### Computed shear modulus, volume per atom, elastic constant C12 and elastic constant C13 of crystals of four elements

For 20 crystals of four elements, the shear modulus, volume per atom, elastic constant C12 and elastic constant C13 given below were computed with the unnamed code at the PBEsol level.

| crystal | shear modulus (GPa) | volume per atom (Å³) | C12 (GPa) | C13 (GPa) |
|---|---|---|---|---|
| VWCN (P3m1) | 270.8 | 9.43 | 220 | 149.88 |
| MgZrAl2O6 (P4/mmm) | 121.7 | 9.50 | 105 | 117.27 |
| Li2ScInO4 (I-4m2) | 62.6 | 10.47 | 141 | 76.92 |
| ZrMo2CN2 (P3m1) | 115.1 | 10.65 | 196 | 241.72 |
| Zr2VCN2 (P3m1) | 167.4 | 10.89 | 133 | 184.58 |
| Hf2NbCN2 (P3m1) | 183.4 | 11.35 | 144 | 187.32 |
| Hf2NbC2N (P3m1) | 192.3 | 11.60 | 139 | 167.26 |
| La2TiRuO6 (P4/mmm) | 46.8 | 12.02 | 116 | 98.35 |
| Na2TaNbO6 (P4/mmm) | 112.2 | 12.28 | 74 | 73.65 |
| Al5InAsN5 (P3m1) | 53.1 | 12.80 | 83 | 111.30 |
| Y3Sc2InN6 (P3m1) | 117.6 | 12.94 | 105 | 94.74 |
| Si3Ge2SnC2 (P3m1) | 61.7 | 16.79 | 67 | 52.62 |
| Zr3HfAl2C2 (P3m1) | 100.2 | 16.82 | 68 | 68.26 |
| KNa2AgO2 (I4mm) | 7.6 | 18.17 | 13 | 33.63 |
| GaInAsN (R3m) | 38.0 | 18.82 | 66 | 50.71 |
| AlGa2AsP2 (P3m1) | 47.4 | 21.03 | 49 | 39.70 |
| Sr6SiGeO2 (P4/mmm) | 40.7 | 24.88 | 23 | 22.88 |
| Zn3CdTe2Se2 (P3m1) | 20.4 | 26.52 | 39 | 32.50 |
| Cu2HgGeTe4 (I-42m) | 21.2 | 27.96 | 45 | 45.18 |
| HgSnPb2Te4 (P4/mmm) | 18.6 | 31.31 | 49 | 18.98 |

- Crystals with a higher elastic constant C13 tend to have a higher elastic constant C12.
- A counterexample is given by MgZrAl2O6 and Li2ScInO4. With an elastic constant C13 of 117.27 GPa, MgZrAl2O6 exceeds Li2ScInO4 (76.92 GPa) in this respect, but its elastic constant C12, 105 GPa, is lower than the 141 GPa found for Li2ScInO4.
- Similarly, KNa2AgO2 and HgSnPb2Te4 depart from the trend: although the elastic constant C13 of KNa2AgO2 is higher (33.63 GPa compared with 18.98 GPa), its elastic constant C12 is lower (13 GPa versus 49 GPa).
- Among the crystals considered, ZrMo2CN2 has the highest elastic constant C13 (241.72 GPa), while HgSnPb2Te4 has the lowest (18.98 GPa).
- The mean elastic constant C13 is 148.44 GPa for the 8 crystals that contain nitrogen and 56.66 GPa for all others.